The table lists 9 crystals of four elements with their static permittivity, transverse speed of sound and refractive index. All values were calculated with PBEsol in VASP 6.6.1.

| crystal | static relative permittivity | transverse speed of sound (km/s) | long-wavelength refractive index |
|---|---|---|---|
| LaYP2O8 (I-4m2) | 10.0 | 3.233 | 1.840 |
| MgAl4PbO8 (F-43m) | 10.4 | 2.970 | 2.013 |
| NaAgH2O2 (P2_12_12) | 13.1 | 1.665 | 2.023 |
| LuY2ScO6 (P-6m2) | 33.1 | 3.396 | 2.057 |
| MgIn4CdO8 (F-43m) | 10.1 | 2.823 | 2.114 |
| ScAlIn2N4 (Cm) | 43.5 | 4.191 | 2.924 |
| Sc2AlInN4 (Cm) | 41.1 | 4.927 | 2.955 |
| GaBAsN (Cm) | 14.1 | 4.103 | 3.221 |
| MgCdGe2P4 (I-4) | 13.3 | 2.957 | 3.325 |

- Of all crystals here, Sc2AlInN4 has the highest transverse speed of sound. Its value is 4.927 km/s. The lowest transverse speed of sound belongs to NaAgH2O2, with 1.665 km/s.
- As a rule, the transverse speed of sound is higher where the static permittivity is higher. The rule does not always hold.
- LaYP2O8 and NaAgH2O2 are a counterexample. With 13.1 against 10.0, NaAgH2O2 has the higher static permittivity. But its transverse speed of sound is lower: 1.665 km/s, against 3.233 km/s for LaYP2O8.
- The transverse speed of sound averages 4.407 km/s over the 3 crystals that contain nitrogen. Over the other crystals it averages 2.841 km/s.